Density, formation energy and volume per atom of crystals that contain zinc

We calculate the density, formation energy and volume per atom of 10 crystals that contain zinc. We use SevenNet-0 and run the calculations in SevenNet. The table below shows the results. The mean atomic mass is not a calculated result. It follows from the formula alone.

```
crystal           density (g/cm³)  formation energy (eV/atom)  volume per atom (Å³)  mean atomic mass (u)
MgZn2O3 (I4/mmm)              5.6                       -1.81                  10.0                  33.8
Mg3Zn2CdO6 (Pm)               4.4                       -1.97                  13.1                  34.3
MgZn3O4 (Pm-3m)               5.9                       -1.69                  10.1                  35.6
Na2Zn (I4/mcm)                2.3                        0.02                  26.9                  37.1
Zn3CdO4 (P3m1)                5.7                       -1.33                  13.5                  46.6
Zn2CdO3 (P3m1)                5.8                       -1.29                  13.8                  48.5
ZnS (P6_3mc)                  4.0                       -0.81                  20.2                  48.7
Zn5Se2S3 (R3m)                4.5                       -0.76                  21.6                  58.1
MgZn4Hg3S8 (Pm)               5.2                       -0.60                  23.0                  71.5
MgZnTe2 (P3m1)                4.5                       -0.69                  32.0                  86.2
```

The formation energy ranges from -1.97 eV/atom for Mg3Zn2CdO6 to 0.02 eV/atom for Na2Zn. As a rule, a higher formation energy comes with a larger volume per atom. The rule is a tendency, not a law. An exception is MgZn2O3 against Mg3Zn2CdO6: MgZn2O3 has the higher formation energy of the two (-1.81 eV/atom against -1.97 eV/atom), yet its volume per atom of 10.0 Å³ is smaller than that of Mg3Zn2CdO6 (13.1 Å³). The mean formation energy is -1.62 eV/atom for the 5 crystals that contain oxygen and -0.57 eV/atom for all others.